# Density and band gap for a set of crystals that contain tellurium

We calculated the density and band gap of 10 crystals that contain tellurium with r2SCAN+D3(BJ) in VASP 6.6.1 and give the results in the table. The mean atomic mass is read off the formula, so it does not depend on the calculations.

```json
[
  {"crystal": "Al8Te2Se3S3", "structure": "Cm", "density (g/cm³)": 3.299, "mean atomic mass (u)": 50.3, "band gap (eV)": 1.45},
  {"crystal": "NbTe2", "structure": "Pa-3", "density (g/cm³)": 7.228, "mean atomic mass (u)": 116.0, "band gap (eV)": 0.00},
  {"crystal": "W4Te5S3", "structure": "Pm", "density (g/cm³)": 8.504, "mean atomic mass (u)": 122.5, "band gap (eV)": 0.00},
  {"crystal": "Ga6In2Te3Se5", "structure": "P3m1", "density (g/cm³)": 5.291, "mean atomic mass (u)": 89.1, "band gap (eV)": 0.85},
  {"crystal": "As4Te3S3", "structure": "C2/m", "density (g/cm³)": 5.225, "mean atomic mass (u)": 77.9, "band gap (eV)": 0.00},
  {"crystal": "TaPtTe2S2", "structure": "P2/m", "density (g/cm³)": 7.991, "mean atomic mass (u)": 115.9, "band gap (eV)": 0.00},
  {"crystal": "Nb3WTeSe7", "structure": "P3m1", "density (g/cm³)": 7.084, "mean atomic mass (u)": 95.2, "band gap (eV)": 0.00},
  {"crystal": "Sn2Te3S", "structure": "Cm", "density (g/cm³)": 6.016, "mean atomic mass (u)": 108.7, "band gap (eV)": 0.00},
  {"crystal": "PtSnTe2S2", "structure": "P2/m", "density (g/cm³)": 6.811, "mean atomic mass (u)": 105.5, "band gap (eV)": 0.31},
  {"crystal": "Mo2TeS3", "structure": "P3m1", "density (g/cm³)": 5.902, "mean atomic mass (u)": 69.3, "band gap (eV)": 0.27}
]
```

The density is highest for W4Te5S3 (8.504 g/cm³) and lowest for Al8Te2Se3S3 (3.299 g/cm³). Sorting by mean atomic mass roughly sorts by density as well, in the same direction. One case against the tendency: Sn2Te3S has a mean atomic mass of 108.7 u and Nb3WTeSe7 one of 95.2 u, but the density of Sn2Te3S (6.016 g/cm³) is lower than that of Nb3WTeSe7 (7.084 g/cm³). The density of Sn2Te3S is lower than that of Nb3WTeSe7 even though its atoms are heavier. The reason is that they take up more room, 30.0 Å³ per atom against 22.3 Å³. Density is mean atomic mass divided by volume per atom, so the extra volume more than offsets the extra mass. Split by whether they contain selenium, the crystals give mean densities of 5.225 g/cm³ (the 3 that do) and 6.811 g/cm³ (the rest).